The following 9 crystals of two elements were calculated with PET-OMAD-S. The program was UPET 0.3.1. The table shows their shear modulus, entropy at 298 K and heat capacity at 300 K.

```
crystal    structure  shear modulus (GPa)  entropy at 298 K (J/(K·mol of atoms))  isobaric heat capacity at 300 K (J/(K·mol of atoms))
SrBi3     Cu3Au type                18.44                                   55.5                                                 25.98
LaPt2    cubic Laves                56.09                                   45.9                                                 25.04
CuPt3     Cu3Au type                74.08                                   37.8                                                 24.47
NiIr3          P-6m2               152.96                                   33.8                                                 24.13
CuRh          P4/mmm                71.74                                   32.7                                                 24.57
MoGe2         I4/mmm               126.14                                   29.3                                                 23.68
Al3Mo2        I4/mmm                58.63                                   25.0                                                 22.48
Al3Co         P4/mmm                39.89                                   24.4                                                 22.83
TiAl2           Cmcm                64.19                                   24.4                                                 22.61
```

On the whole, the entropy at 298 K is higher where the heat capacity at 300 K is higher. This is a tendency, not a law. Al3Co is an exception. Its heat capacity at 300 K is higher than that of Al3Mo2 (22.83 J/(K·mol of atoms) against 22.48 J/(K·mol of atoms)). Yet its entropy at 298 K, 24.4 J/(K·mol of atoms), is lower than that of Al3Mo2, 25.0 J/(K·mol of atoms). Consider the 3 crystals that contain aluminium. Their mean entropy at 298 K is 24.6 J/(K·mol of atoms). The remaining crystals average 39.2 J/(K·mol of atoms).